Crystals of space group I4/mmm: melting point and minimum optical phonon frequency

Calculated values of melting point and minimum optical phonon frequency are given for 8 crystals of space group I4/mmm. The calculations used r2SCAN in VASP 6.6.1. Melting was simulated with a machine-learned potential, and the result corrected to r2SCAN.

| crystal | melting point (K) | min. optical phonon at Γ (cm⁻¹) |
|---|---|---|
| WSi2 | 2282 | 264.2 |
| NbSi2 | 1795 | 257.2 |
| NbAl3 | 1894 | 175.1 |
| MoSi2 | 2240 | 279.4 |
| BaAl4 | 1308 | 73.9 |
| TaSi2 | 1946 | 270.1 |
| SrAl4 | 1331 | 63.8 |
| TiAl3 | 1833 | 205.7 |

The minimum optical phonon frequency and the melting point broadly move together: crystals with a higher minimum optical phonon frequency generally have a higher melting point. Compare NbSi2 with NbAl3: the minimum optical phonon frequency is 257.2 cm⁻¹ against 175.1 cm⁻¹, so higher for NbSi2, while the melting point of NbSi2 is lower, 1795 K against 1894 K.